**Crystals of space group P-3m1 that contain tin compared by volume per atom, elastic constant C13 and Young's modulus**

For 10 crystals of space group P-3m1 that contain tin, the volume per atom, elastic constant C13 and Young's modulus given here were calculated with MACE-MPA-0, using MACE.

| crystal | volume per atom (Å³) | C13 (GPa) | Young's modulus (GPa) |
|---|---|---|---|
| Ba2SrSn3O9 | 14.4 | 80.32 | 206.8 |
| CoAuSn2 | 19.8 | 63.76 | 103.3 |
| CoNi3Cu2Sn6 | 18.0 | 63.06 | 100.8 |
| CuPdSn2 | 20.1 | 57.49 | 60.9 |
| CuPtSn2 | 20.3 | 55.75 | 64.3 |
| Cu3AuSn4 | 20.5 | 48.90 | 59.8 |
| LaCeCu2Sn2 | 24.4 | 45.89 | 85.2 |
| SnPb2S3 | 26.5 | 41.22 | 61.5 |
| MgSnPb4Te6 | 33.5 | 29.85 | 52.4 |
| SrSi2Sn2 | 26.7 | 29.43 | 25.3 |

In general, a higher elastic constant C13 goes together with a smaller volume per atom in this set, although the relation is not strict. CoAuSn2 and CoNi3Cu2Sn6 illustrate that the relation is not strict: CoAuSn2 has the higher elastic constant C13 of the two (63.76 GPa against 63.06 GPa), yet the larger volume per atom (19.8 Å³ against 18.0 Å³). The highest elastic constant C13 in the table belongs to Ba2SrSn3O9 (80.32 GPa), the lowest to SrSi2Sn2 (29.43 GPa).

It should be kept in mind that calculations of this type say nothing about whether all of these crystals can be made. Some exist only on paper.